For 12 crystals that contain carbon, the electron–phonon coupling constant, volume per atom and basal-plane phonon-limited resistivity at 300 K were calculated with PBEsol using the unnamed code and are given below.

```
crystal,structure,electron–phonon coupling λ,volume per atom (Å³),basal-plane phonon-limited resistivity at 300 K (μΩ cm)
NbAlPC,P3m1,0.39,15.840,32.26
Ti2CN,P4/mmm,0.45,9.570,14.81
TiWC,I-4m2,0.39,12.631,43.52
NbWCN,P3m1,0.29,10.519,21.75
TaNbCN,P-6m2,0.45,10.958,20.09
TiNbC2,R-3m,0.51,10.470,16.74
NbWC,P4/nmm,0.89,12.870,25.89
Sc2BC2,I4/mmm,0.29,11.525,25.99
TiTaC2,I4_1/amd,0.49,10.445,13.66
Nb4CN2,I4/mmm,0.71,11.915,32.37
TiNbMoC2,R3m,0.34,11.906,20.54
Ti3C2N,I4/mmm,0.38,9.680,14.38
```

With 15.840 Å³, the volume per atom of NbAlPC is the largest in the table. That of Ti2CN, 9.570 Å³, is the smallest. In most cases, the basal-plane phonon-limited resistivity at 300 K is higher where the volume per atom is larger. The tendency is not followed by NbAlPC and TiWC. Although the volume per atom of NbAlPC is larger (15.840 Å³ against 12.631 Å³), its basal-plane phonon-limited resistivity at 300 K is lower than that of TiWC (32.26 μΩ cm against 43.52 μΩ cm). A similar exception is presented by NbWC in comparison with Nb4CN2. Although a larger volume per atom is computed for NbWC (12.870 Å³, against 11.915 Å³ for Nb4CN2), a basal-plane phonon-limited resistivity at 300 K of 25.89 μΩ cm is obtained, which is lower than the value of 32.37 μΩ cm for Nb4CN2. Crystals that contain nitrogen, 5 in number, average 10.528 Å³ in volume per atom, while the remaining crystals average 12.241 Å³. Although the volume per atom is almost equal for TiWC (12.631 Å³) and NbWC (12.870 Å³), the basal-plane phonon-limited resistivity at 300 K differs markedly, being 43.52 μΩ cm and 25.89 μΩ cm respectively.